We calculate the static permittivity, band gap, mean nearest-neighbour distance and density of 15 crystals of three elements with r2SCAN, using the unnamed plane-wave code, and collect the results in the table below.

```json
[
  {"crystal": "MgHfO3", "structure": "R-3", "static relative permittivity": 13.86, "band gap (eV)": 5.62, "mean nearest-neighbour distance (Å)": 2.03, "density (g/cm³)": 7.27},
  {"crystal": "KClO3", "structure": "R3m", "static relative permittivity": 5.31, "band gap (eV)": 5.53, "mean nearest-neighbour distance (Å)": 1.77, "density (g/cm³)": 2.51},
  {"crystal": "Cs2BrCl", "structure": "R-3m", "static relative permittivity": 5.30, "band gap (eV)": 5.06, "mean nearest-neighbour distance (Å)": 3.55, "density (g/cm³)": 3.45},
  {"crystal": "Na2MoO4", "structure": "spinel", "static relative permittivity": 5.93, "band gap (eV)": 4.86, "mean nearest-neighbour distance (Å)": 1.95, "density (g/cm³)": 3.67},
  {"crystal": "Ca2MgS3", "structure": "Cc", "static relative permittivity": 6.22, "band gap (eV)": 4.04, "mean nearest-neighbour distance (Å)": 2.55, "density (g/cm³)": 1.99},
  {"crystal": "Mg6SeS5", "structure": "P-62m", "static relative permittivity": 13.60, "band gap (eV)": 3.87, "mean nearest-neighbour distance (Å)": 2.59, "density (g/cm³)": 2.93},
  {"crystal": "AlSbO3", "structure": "R3m", "static relative permittivity": 15.82, "band gap (eV)": 3.62, "mean nearest-neighbour distance (Å)": 1.89, "density (g/cm³)": 5.72},
  {"crystal": "LiBS2", "structure": "I-42d", "static relative permittivity": 7.51, "band gap (eV)": 2.82, "mean nearest-neighbour distance (Å)": 2.06, "density (g/cm³)": 2.30},
  {"crystal": "YIn3O6", "structure": "R3", "static relative permittivity": 12.88, "band gap (eV)": 2.60, "mean nearest-neighbour distance (Å)": 2.14, "density (g/cm³)": 6.66},
  {"crystal": "ZnBeTe2", "structure": "R3m", "static relative permittivity": 9.39, "band gap (eV)": 2.19, "mean nearest-neighbour distance (Å)": 2.50, "density (g/cm³)": 5.35},
  {"crystal": "MgCdSe2", "structure": "R3m", "static relative permittivity": 8.12, "band gap (eV)": 1.86, "mean nearest-neighbour distance (Å)": 2.60, "density (g/cm³)": 4.44},
  {"crystal": "Y2InN3", "structure": "P-3m1", "static relative permittivity": 40.25, "band gap (eV)": 1.70, "mean nearest-neighbour distance (Å)": 2.40, "density (g/cm³)": 6.64},
  {"crystal": "CaMg5N4", "structure": "C2", "static relative permittivity": 13.82, "band gap (eV)": 1.64, "mean nearest-neighbour distance (Å)": 2.11, "density (g/cm³)": 2.80},
  {"crystal": "ZnIn2Se4", "structure": "I-4", "static relative permittivity": 10.14, "band gap (eV)": 1.50, "mean nearest-neighbour distance (Å)": 2.51, "density (g/cm³)": 5.28},
  {"crystal": "TiPtSn", "structure": "half-Heusler", "static relative permittivity": 23.97, "band gap (eV)": 0.98, "mean nearest-neighbour distance (Å)": 2.68, "density (g/cm³)": 10.14}
]
```

The static permittivity ranges from 5.30 for Cs2BrCl to 40.25 for Y2InN3. The density mostly increases along with the static permittivity: a higher static permittivity usually comes with a higher density. Compared with Cs2BrCl, LiBS2 has a higher static permittivity (7.51 against 5.30) but a lower density (2.30 g/cm³ against 3.45 g/cm³), contrary to the trend. Another exception involves CaMg5N4 and ZnBeTe2. The static permittivity of CaMg5N4 is higher, at 13.82 compared with 9.39, but its density of 2.80 g/cm³ is lower than the 5.35 g/cm³ of ZnBeTe2. The density separates MgHfO3 (7.27 g/cm³) clearly from Mg6SeS5 (2.93 g/cm³), even though their values of static permittivity are nearly equal at 13.86 and 13.60.